# Computed formation energy and volume per atom for crystals that contain cerium

The table below collects the formation energy and volume per atom for 8 crystals that contain cerium, computed with PBEsol in VASP.

```
crystal        structure  formation energy (eV/atom)  volume per atom (Å³)
Ca2CeWS6          P4/mmm                     -1.0548                 24.30
LaCeRu2Sn2         P-6m2                     -0.3893                 21.81
CeMoSi            P4/nmm                     -0.3721                 19.38
CeNi2Si2          I4/mmm                     -0.8394                 15.01
CeZrNi4            F-43m                     -0.3449                 14.13
Ce2BeAs2Te         P-6m2                     -0.6085                 30.69
CeSO        half-Heusler                     -2.2024                 18.14
CeNiSn              Pnma                     -0.5912                 20.33
```

Knowing the volume per atom of one of these crystals wouldn't let us guess its formation energy with any confidence. If we look down the volume per atom column, Ce2BeAs2Te has the largest volume per atom, 30.69 Å³, while CeZrNi4 has the smallest volume per atom, 14.13 Å³.

So keep in mind that some of these crystals exist only on paper. Calculations of this kind cannot say whether all of them can be made.